Volume per atom, Poisson's ratio and Debye temperature of crystals of the NiAs type, calculated values

The following table gives the volume per atom, Poisson's ratio and Debye temperature for 6 crystals of the NiAs type. These values come from PBE+D3(BJ) calculations carried out in CP2K 2026.2. Unlike the other columns, the mean atomic mass is derived from the formula rather than calculated.

| crystal | volume per atom (Å³) | mean atomic mass (u) | Poisson's ratio | elastic Debye temperature (K) |
|---|---|---|---|---|
| AlN | 8.4 | 20 | 0.187 | 1123.8 |
| AlAs | 17.9 | 51 | 0.307 | 371.2 |
| AuSn | 23.1 | 158 | 0.380 | 164.8 |
| CdSe | 23.1 | 96 | 0.399 | 173.4 |
| CdS | 20.6 | 72 | 0.406 | 198.6 |
| InSn | 29.1 | 117 | 0.413 | 120.1 |

Of the crystals in the table, AlN has the highest Debye temperature (1123.8 K) and InSn the lowest Debye temperature (120.1 K). Crystals with a larger volume per atom tend to have a lower Debye temperature.